## Net spin moment per atom and density of states at the Fermi level in crystals that contain cobalt

Calculations with r2SCAN in VASP give the net spin moment per atom and density of states at the Fermi level of the 6 crystals that contain cobalt shown in the table. Before these calculations, the structures were relaxed with PBEsol.

```
crystal      structure  net moment per atom (μB)  DOS at the Fermi level (states/eV per atom)
MnCoSb4           P2/m                      0.37                                          0.3
FeCoSb4           P2/m                      0.17                                          0.1
TaCo2      cubic Laves                      1.01                                          0.7
AlCoCu            P3m1                      0.47                                          0.4
FeCo              Cmm2                      2.28                                          0.6
HfCoNiSi2        I-4m2                      0.22                                          0.4
```

Density of states at the Fermi level and net spin moment per atom tend to rise together, a higher density of states at the Fermi level mostly going with a larger net spin moment per atom. Although the density of states at the Fermi level of TaCo2 is higher than that of FeCo (0.7 states/eV per atom against 0.6 states/eV per atom), its net spin moment per atom is smaller (1.01 μB against 2.28 μB). TaCo2 has the highest density of states at the Fermi level in the table, at 0.7 states/eV per atom, and FeCoSb4 the lowest, at 0.1 states/eV per atom.